## Calculated band gaps of crystals that contain sulfur

The following table presents calculated values of the band gaps for 16 crystals that contain sulfur. The calculations were performed in VASP with PBE0. The mean atomic mass listed in the table is not a result of the calculations but follows directly from the chemical formula.

```
crystal              mean atomic mass (u)  band gap (eV)
PbS (WC type)                       119.6           1.20
EuS (rock salt)                      92.0           1.23
PbS (rock salt)                     119.6           1.49
PbS (R3m)                           119.6           1.58
HfS2 (CdI2 type)                     80.9           2.55
CdS (wurtzite)                       72.2           2.85
Mg2SO (P3m1)                         24.2           3.34
Ba2SO (P4/mmm)                       80.7           3.42
ZnS (zinc blende)                    48.7           3.97
K2S (antifluorite)                   36.8           4.00
CaS (rock salt)                      36.1           4.11
Na2S (antifluorite)                  26.0           4.19
SiS2 (Ibam)                          30.7           4.65
MgS (wurtzite)                       28.2           5.17
MgS (zinc blende)                    28.2           5.18
LiHS (Ama2)                          13.3           5.42
```

On the whole, the mean atomic mass is lower where the band gap is larger. Compared with Mg2SO, CaS has the larger band gap (4.11 eV against 3.34 eV) and nevertheless the higher mean atomic mass (36.1 u against 24.2 u), contrary to the tendency. Another case of this kind concerns PbS (R3m) and EuS. Of the two, PbS (R3m) has the larger band gap, 1.58 eV as opposed to 1.23 eV, whereas its mean atomic mass is higher: 119.6 u against 92.0 u for EuS. Of the crystals in the table, LiHS has the largest band gap (5.42 eV) and PbS (WC type) the smallest (1.20 eV).